## Computed minimum optical phonon frequency and lattice parameter a for crystals of space group P3m1

With PBEsol+U in VASP, the minimum optical phonon frequency and lattice parameter a were calculated for 6 crystals of space group P3m1. The table collects the results.

| crystal | min. optical phonon at Γ (cm⁻¹) | a (Å) |
|---|---|---|
| SrZnCdAs2 | 59 | 4.3209 |
| Zn2TeSe | 43 | 4.0949 |
| LiCrAsI | 85 | 3.8504 |
| LiCrAsBr | 90 | 3.6881 |
| LiCrAsCl | 100 | 3.5817 |
| ZnSiN2 | 170 | 3.0268 |

Sorting by minimum optical phonon frequency brings out a trend: the lattice parameter a is mostly smaller where the minimum optical phonon frequency is higher, even if not in every case. Against this tendency, SrZnCdAs2 has a higher minimum optical phonon frequency than Zn2TeSe (59 cm⁻¹ against 43 cm⁻¹) but a larger lattice parameter a (4.3209 Å against 4.0949 Å). In the series LiCrAsCl 100 cm⁻¹, LiCrAsBr 90 cm⁻¹, LiCrAsI 85 cm⁻¹, only one element changes, moving down its group, and the minimum optical phonon frequency falls step by step. Of all entries, ZnSiN2 has the highest minimum optical phonon frequency (170 cm⁻¹) and Zn2TeSe the lowest (43 cm⁻¹).